For 7 crystals of space group Immm that contain oxygen, the table reports electronic permittivity and density. All entries come from r2SCAN calculations run in the unnamed code.

| crystal | electronic relative permittivity | density (g/cm³) |
|---|---|---|
| Hf3PbO8 | 4.77 | 9.32 |
| Hf3GeO8 | 4.39 | 8.67 |
| Hf3SnO8 | 4.28 | 8.68 |
| Hf3SiO8 | 4.27 | 8.47 |
| Na2PtO2 | 4.15 | 6.71 |
| HfSi3O8 | 3.69 | 5.99 |
| BaSr3O8 | 3.17 | 4.99 |

In general, a higher electronic permittivity goes with a higher density in this table. Consider Hf3GeO8 and Hf3SnO8. Although the electronic permittivity of Hf3GeO8 is higher (4.39 against 4.28), its density is lower: 8.67 g/cm³ against 8.68 g/cm³. Values of electronic permittivity range from 3.17 for BaSr3O8 up to 4.77 for Hf3PbO8. For Hf3SiO8 4.27, Hf3GeO8 4.39, Hf3SnO8 4.28, Hf3PbO8 4.77, where one element moves down its group, the electronic permittivity does not move consistently one way.